We calculate the volume per atom, Young's modulus and density of 9 crystals of space group P1 with SevenNet-0, using SevenNet 0.13.0, and collect the results in the table below. Unlike the other columns, the mean atomic mass comes directly from the formula rather than from the calculations.

| crystal | volume per atom (Å³) | mean atomic mass (u) | Young's modulus (GPa) | density (g/cm³) |
|---|---|---|---|---|
| Ge3Se4O2 | 24.7 | 62.86 | 31.44 | 4.22 |
| Cd10Hg2Te10SeS | 35.0 | 121.35 | 26.86 | 5.75 |
| Al5In3O12 | 9.8 | 33.57 | 224.34 | 5.67 |
| TiSiGe2N4O2 | 14.3 | 30.92 | 124.48 | 3.59 |
| ScNb2VB4 | 11.3 | 40.62 | 209.89 | 5.97 |
| YInSiGeO7 | 13.4 | 37.86 | 126.36 | 4.70 |
| Ga5InAs5P | 24.1 | 72.42 | 66.80 | 4.99 |
| Na8TiSiO8 | 13.9 | 21.55 | 68.60 | 2.58 |
| Be2SiGeAs2P2 | 18.4 | 41.32 | 62.48 | 3.73 |

The highest Young's modulus belongs to Al5In3O12, with 224.34 GPa. At the other end, the Young's modulus of Cd10Hg2Te10SeS is lowest, with 26.86 GPa. A higher Young's modulus largely goes together with a smaller volume per atom, though not for every pair of crystals. TiSiGe2N4O2 departs from this trend: its Young's modulus is higher than that of Na8TiSiO8 (124.48 GPa against 68.60 GPa), yet its volume per atom is larger (14.3 Å³ against 13.9 Å³).

These calculations leave open whether all the crystals can be made, since some of them are known only from theory.